### The band gaps of crystals that contain oxygen from calculations

In this section we compare 17 crystals that contain oxygen. With r2SCAN in GPAW, we calculate their band gaps, which the table lists. The crystal structures come from an earlier relaxation with PBEsol. The column for mean atomic mass needs no calculation, since the formula alone determines it.

| crystal | mean atomic mass (u) | band gap (eV) |
|---|---|---|
| LaTaSi2O8 (I-4m2) | 42.00 | 3.5 |
| WMoO5 (Pmc2_1) | 51.40 | 0.0 |
| HfVO4 (P-4m2) | 48.90 | 0.0 |
| Ba2HfPbO6 (Fm-3m) | 75.63 | 2.9 |
| TiO2 (Pnma) | 26.62 | 3.6 |
| RuWO4 (Cmmm) | 58.15 | 0.0 |
| LiIO3 (P6_3) | 36.37 | 3.7 |
| LaAlO3 (P3m1) | 42.78 | 3.1 |
| CeO2 (rutile) | 57.37 | 2.4 |
| Ca6SnO8 (Fm-3m) | 32.48 | 3.9 |
| SiO2 (Cmcm) | 20.03 | 6.2 |
| Sc2AlInO6 (Cm) | 32.77 | 4.0 |
| ZrSiO4 (F-43m) | 30.55 | 5.5 |
| MgZn3O4 (P3m1) | 35.56 | 1.5 |
| HfTiO4 (Pmma) | 48.39 | 2.5 |
| Ca2HfGeO6 (Fm-3m) | 42.73 | 5.2 |
| Zn3CdO4 (Amm2) | 46.57 | 0.7 |

As a rule, the table shows a smaller band gap for crystals whose mean atomic mass is higher. The trend breaks for Ba2HfPbO6 and HfVO4. Although the mean atomic mass of Ba2HfPbO6 is higher (75.63 u, compared with 48.90 u for HfVO4), the band gap of Ba2HfPbO6 is larger (2.9 eV, compared with 0.0 eV).

The mean atomic mass is almost the same for HfVO4 (48.90 u) and HfTiO4 (48.39 u). Their band gaps, 0.0 eV and 2.5 eV, are clearly different. For the band gap, we find a mean of 5.1 eV among the 3 crystals that contain silicon and a mean of 2.4 eV among the others.